## Calculated volume per atom, elastic constant C12 and birefringence for crystals of three elements

I calculated the volume per atom, elastic constant C12 and birefringence of 12 crystals of three elements with PBE, using VASP 6.6.1, and collected the results in the following table.

```
crystal          structure  volume per atom (Å³)  C12 (GPa)  birefringence, extraordinary less ordinary index
ScInO3                 R32                12.645      139.3                                             -0.08
PbTiO3                P4mm                14.053       80.8                                             -0.06
PbSb2O6              P-31m                15.250      100.8                                             -0.05
NaInF4                R-3m                13.398       63.2                                             -0.02
ScInO3            P6_3/mmc                13.234      156.9                                             -0.02
NaLiCl2             P4/mmm                20.361       17.1                                              0.00
NaLiSe        half-Heusler                22.810       15.6                                              0.00
Ga2Ge2O7             Fd-3m                10.002       85.8                                              0.00
Ba4Se3O              Pm-3m                33.911       16.1                                              0.00
LiPbI3    cubic perovskite                51.081        4.0                                              0.00
Mg4SnN4              P-43m                13.423       55.9                                              0.00
Al5InP6               P31m                21.660       53.6                                              0.05
```

When the crystals were compared, those with a higher elastic constant C12 mostly had a smaller volume per atom. An exception to this was PbSb2O6: its elastic constant C12 (100.8 GPa) was higher than that of NaInF4 (63.2 GPa), but its volume per atom (15.250 Å³) was larger than that of NaInF4 (13.398 Å³). ScInO3 (P6_3/mmc) had the highest elastic constant C12 of all the crystals, 156.9 GPa, whereas the elastic constant C12 of LiPbI3 was the lowest, 4.0 GPa.

As a rule, PBE overestimates volumes a little, so the densities it gives come out slightly low.